## Films with (110) faces: minimum direct gap and ionisation energy

This table gathers calculated minimum direct gap and ionisation energy for 16 films with (110) faces. The calculations were done in GPAW with local orbitals with PBE.

| crystal | crystal structure | film | minimum direct gap (eV) | ionisation energy (eV) |
|---|---|---|---|---|
| BaCl2(110) | – | 10 Å, Ba at the surface | 4.760 | 6.209 |
| BaSrCl4(110) | – | 10 Å, Sr at the surface | 4.521 | 6.396 |
| NaCl(110) | rock salt | 4.0 Å | 4.442 | 6.573 |
| ScPO4(110) | I4_1/amd | 7.1 Å | 3.863 | 7.673 |
| BaPbCl4(110) | – | 10 Å, Pb at the surface | 3.706 | 6.711 |
| LiI(110) | rock salt | 6.4 Å | 3.128 | 5.206 |
| Pb2ClOF(110) | Cmme | 5.3 Å | 3.018 | 5.313 |
| SnC(110) | zinc blende | 5.4 Å, H-capped | 2.636 | 4.645 |
| LiCuH2(110) | I-42d | 9.0 Å | 2.040 | 4.028 |
| SiC(110) | zinc blende | 10.9 Å, H-capped | 1.960 | 4.999 |
| ZnTe(110) | zinc blende | 8.7 Å | 1.812 | 5.220 |
| GeSn(110) | zinc blende | 4.4 Å, H-capped | 1.758 | 4.823 |
| PbSe(110) | rock salt | 4.4 Å | 1.738 | 4.612 |
| GaSb(110) | zinc blende | 4.4 Å | 1.383 | 4.649 |
| GeSe2(110) | I-42d | 15.0 Å | 1.365 | 5.735 |
| SnPb3Te3Se(110) | P4/mmm | 16.1 Å | 0.238 | 4.056 |

The ionisation energy spans from 4.028 eV for LiCuH2(110) to 7.673 eV for ScPO4(110). As a rule of thumb for this table, the minimum direct gap is larger in crystals whose ionisation energy is higher.

Not every pair fits. GeSe2(110) has an ionisation energy of 5.735 eV and SnC(110) one of 4.645 eV, so the ionisation energy of GeSe2(110) is higher, but the minimum direct gap of GeSe2(110) is smaller: 1.365 eV, compared with 2.636 eV for SnC(110). Averaged over the 3 crystals that contain barium, the ionisation energy is 6.439 eV. For the rest it is 5.195 eV.